## Computed c-axis lattice thermal conductivity at 300 K and density for crystals of space group P3m1

For 16 crystals of space group P3m1, the c-axis lattice thermal conductivity at 300 K and density were calculated with r2SCAN using the unnamed plane-wave code, and the results are given in the table.

```
crystal       c-axis lattice thermal conductivity at 300 K (W/(m K))  density (g/cm³)
Ga5InN6                                                           50             6.29
Si11Ge                                                            39             2.59
GaB2SbAs2                                                         37             5.54
Ga6As5P                                                           23             5.11
Ga4Sb3As                                                          17             5.46
AlIn2As3                                                          16             5.02
Ga6SbAs3P2                                                        15             5.01
Ga2SbAs                                                           13             5.41
Ga4In2Sb3As3                                                      11             5.48
AlIn2Sb3                                                          11             5.19
MgZn5Se2S4                                                         9             4.18
Zn6Te3Se2S                                                         6             5.32
ZnCd3Se4                                                           5             5.46
MgCd2Se3                                                           4             4.81
Cd4Te2SeS                                                          3             5.46
Zn2Cd2Te3Se                                                        2             5.60
```

Within this set, the density cannot be inferred from the c-axis lattice thermal conductivity at 300 K, as no clear trend connects the two. The c-axis lattice thermal conductivity at 300 K is highest for Ga5InN6 (50 W/(m K)) and lowest for Zn2Cd2Te3Se (2 W/(m K)).